Results for films that contain titanium: minimum direct gap, electron affinity and ionisation energy

This table collects our PBEsol+U results for the minimum direct gap, electron affinity and ionisation energy of 8 films that contain titanium. We run all calculations in SIESTA 5.4.2. A relaxation with PBEsol provides the crystal structures for these calculations.

| crystal | crystal structure | film | minimum direct gap (eV) | electron affinity (eV) | ionisation energy (eV) |
|---|---|---|---|---|---|
| ZrTiO4(010) | P2/c | 5.1 Å | 3.92 | 3.99 | 7.9 |
| TiSiO4(100) | Cmmm | 9.4 Å | 1.11 | 6.47 | 7.6 |
| HfTiO4(100) | Pmn2_1 | 5.8 Å | 4.41 | 3.10 | 7.5 |
| TiGe2O6(001) | C2 | 5.8 Å | 2.50 | 4.75 | 7.2 |
| TiSnO4(100) | Pmn2_1 | 7.7 Å | 1.43 | 4.55 | 6.0 |
| BaSrTiSnO6(100) | I-4 | 11.3 Å | 2.55 | 3.45 | 5.9 |
| MgTi2O5(001) | Cmcm | 10.0 Å | 3.14 | 3.07 | 5.8 |
| TiO2(001) | I4_1/amd | 4.8 Å | 2.37 | 3.71 | 5.8 |

In most cases, a larger minimum direct gap goes with a smaller electron affinity. ZrTiO4(010) and BaSrTiSnO6(100) go against this tendency: ZrTiO4(010) has the larger minimum direct gap (3.92 eV against 2.55 eV), yet its electron affinity is larger, 3.99 eV against 3.45 eV.